**Worked example on point defects in crystals that contain nitrogen: change in volume per atom and distance to the site's neighbours**

For this exercise, the change in volume per atom and distance to the site's neighbours of 7 point defects in crystals that contain nitrogen were calculated with PET-MAD-S 1.6, using UPET, and collected in the table below.

| crystal | crystal structure | defect | change in volume (%) | mean distance to neighbours (Å) |
|---|---|---|---|---|
| TaNbCN | P3m1 | 25% F | 1.21 | 2.3365 |
| ZrN | rock salt | 25% B | 4.61 | 2.3348 |
| Zr3InN2 | P6_3/mmc | B-doped, cell of 36 atoms | 1.10 | 2.3203 |
| Hf4N3 | R3m | 8.33% H | 0.17 | 2.3184 |
| YSc2InN4 | I4/mmm | Sn-doped, cell of 32 atoms | 0.34 | 2.3049 |
| Hf3NbN4 | Pm-3m | 16.7% Zr | 0.64 | 2.2843 |
| AlIn3N4 | R3m | O-doped, cell of 32 atoms | 0.06 | 2.1965 |

As a rule, though not without exceptions, the crystals with the larger distance to the site's neighbours were also those with the larger change in volume per atom. For Hf4N3 with 8.33% H compared with Hf3NbN4 with 16.7% Zr, the tendency was reversed. The distance to the site's neighbours was 2.3184 Å against 2.2843 Å, while the change in volume per atom was 0.17 % against 0.64 %, so Hf4N3 with 8.33% H had the larger distance to the site's neighbours and still the smaller change in volume per atom.